## Crystals with the bcc structure: Poisson's ratio, elastic constant C11, lattice parameter a and Young's modulus

Calculated Poisson's ratio, elastic constant C11, lattice parameter a and Young's modulus of 6 crystals with the bcc structure (AM05, SIESTA 5.4.2).

```
crystal  Poisson's ratio  C11 (GPa)  a (Å)  Young's modulus (GPa)
Na                  0.30       12.7   4.19                  11.70
Sc                  0.39       60.4   3.63                  37.05
Li                  0.35       12.4   3.43                  11.17
W                   0.29      561.7   3.16                 419.36
Mo                  0.30      498.6   3.13                 334.76
Cr                  0.30      557.0   2.81                 366.98
```

At 4.19 Å, the lattice parameter a of Na is the largest lattice parameter a in the table. At 2.81 Å, that of Cr is the smallest lattice parameter a. In most cases a crystal with a higher Young's modulus has a smaller lattice parameter a. Compared with Li, Na has the higher Young's modulus (11.70 GPa against 11.17 GPa), yet its lattice parameter a of 4.19 Å is larger than the 3.43 Å of Li.